For 8 phosphorus-doped crystals, substitution energy and distance to the site's neighbours were computed with VASP 6.6.1 at the PBE level and are collected below.

```
crystal,crystal structure,defect,substitution energy (eV),mean distance to neighbours (Å)
C,diamond,"P-doped, cell of 54 atoms",6.3,1.706
CdO,rock salt,"P-doped, cell of 32 atoms",3.9,2.554
MgZnSe2,P3m1,"P-doped, cell of 36 atoms",2.9,2.519
MgHgS2,R3m,"P-doped, cell of 28 atoms",2.7,2.497
HfSeS,R3m,"P-doped, cell of 24 atoms",2.2,2.595
Zn2HgSeS2,P3m1,"P-doped, cell of 36 atoms",0.8,2.445
PdTeSe,P3m1,"P-doped, cell of 27 atoms",0.6,2.460
Si4Ge2SnC3,R3m,"P-doped, cell of 30 atoms",-0.8,2.266
```

No clear relation between distance to the site's neighbours and substitution energy is apparent in this table. Among all entries, P-doped HfSeS has the largest distance to the site's neighbours at 2.595 Å, while P-doped C has the smallest at 1.706 Å. Crystals that contain selenium (4 in total) have a mean distance to the site's neighbours of 2.505 Å, against 2.256 Å for the others. The defects considered are neutral. Their energies are given for atoms exchanged with the pure elements.